**Crystals of space group C2 and their computed band gaps**

Here we have 11 crystals of space group C2. Their band gaps were computed with r2SCAN, using VASP. The structures used here had already been relaxed with PBEsol. The mean atomic mass simply comes from the formula and is not an output of the calculations.

<table>
<tr><th>crystal</th><th>mean atomic mass (u)</th><th>band gap (eV)</th></tr>
<tr><td>ZrHfSi2Ge2</td><td>79</td><td>0.00</td></tr>
<tr><td>Ag4SiGePb2S8</td><td>75</td><td>0.00</td></tr>
<tr><td>TaGaAs</td><td>109</td><td>0.00</td></tr>
<tr><td>ZnCrSi</td><td>48</td><td>0.00</td></tr>
<tr><td>ScInCu2W4O16</td><td>53</td><td>0.89</td></tr>
<tr><td>KCrAs2S7</td><td>42</td><td>1.22</td></tr>
<tr><td>BaTi2O5</td><td>39</td><td>2.49</td></tr>
<tr><td>Ta2Pb3O8</td><td>85</td><td>3.36</td></tr>
<tr><td>Si2SnO6</td><td>30</td><td>3.96</td></tr>
<tr><td>Si4GeSnO12</td><td>28</td><td>4.36</td></tr>
<tr><td>SiO2</td><td>20</td><td>6.46</td></tr>
</table>

If we split the table, the 6 crystals that contain oxygen average 3.59 eV in band gap, the remaining ones 0.24 eV. As a rule, crystals with a larger band gap here have a lower mean atomic mass, though not every pair follows it. The tendency does not hold for Ta2Pb3O8 compared with ZnCrSi. Although the band gap of Ta2Pb3O8 is larger, at 3.36 eV against 0.00 eV, its mean atomic mass of 85 u is higher than the 48 u of ZnCrSi.